The table lists gap between filled and empty levels and defect formation energy for 16 point defects in crystals that contain zinc, calculated with PBE in Quantum ESPRESSO 7.5.

| crystal | crystal structure | defect | gap between filled and empty levels (eV) | defect formation energy (eV) |
|---|---|---|---|---|
| ZnAlInS4 | R3m | Al-on-Zn antisite, cell of 28 atoms | 0.000 | -0.15 |
| Zn4CdHgTe6 | P3m1 | Hg-on-Te antisite (site 1 of 6), cell of 36 atoms | 0.000 | 2.71 |
| MgZnGa4O8 | F-43m | O vacancy (next to 3 Ga and 1 Mg), cell of 27 atoms | 1.214 | 5.21 |
| ZnGeP2 | I-42d | Zn-on-Ge antisite, cell of 32 atoms | 0.000 | 1.02 |
| ZnBeO2 | P3m1 | O vacancy (next to 3 Be and 1 Zn), cell of 35 atoms | 1.560 | 5.00 |
| Zn4Te2SeS | Amm2 | Se vacancy, cell of 31 atoms | 1.058 | 2.99 |
| Zn3CdO4 | P3m1 | O vacancy (site 4 of 4), cell of 31 atoms | 0.164 | 3.79 |
| LiZnN | half-Heusler | N vacancy, cell of 47 atoms | 0.000 | 2.51 |
| Mg3Zn4CdO8 | Pm | O vacancy (site 4 of 6), cell of 31 atoms | 1.879 | 3.51 |
| ZnS | P6_3mc | S vacancy (site 1 of 2), +2.4% biaxial strain in the (0001) plane, cell of 31 atoms | 1.564 | 3.60 |
| MgZn2Cd3S6 | Cm | S-on-Cd antisite (site 3 of 3), cell of 24 atoms | 0.030 | 3.66 |
| Mg2ZnCdO4 | P4/mmm | O vacancy (next to 4 Mg and 2 Zn), cell of 31 atoms | 1.393 | 5.04 |
| Zn5CdS6 | P3m1 | Li interstitial, cell of 37 atoms | 0.000 | 0.59 |
| Li6ZnO4 | P4_2/nmc | O vacancy, cell of 43 atoms | 2.576 | 5.21 |
| ZnTe | I-4m2 | Zn vacancy, −1% biaxial strain in the (001) plane, cell of 31 atoms | 0.000 | 1.09 |
| MgZnTeSe | P3m1 | Te interstitial, cell of 37 atoms | 0.666 | 1.26 |

Crystals with a larger gap between filled and empty levels tend to have a higher defect formation energy as well, though not in every case. The tendency does not hold for the O vacancy in Mg3Zn4CdO8 and the O vacancy in MgZnGa4O8. Although the gap between filled and empty levels of the O vacancy in Mg3Zn4CdO8 is larger (1.879 eV compared with 1.214 eV), its defect formation energy of 3.51 eV is lower than the 5.21 eV of the O vacancy in MgZnGa4O8. The defects are neutral, and their energies are for atoms exchanged with the pure elements.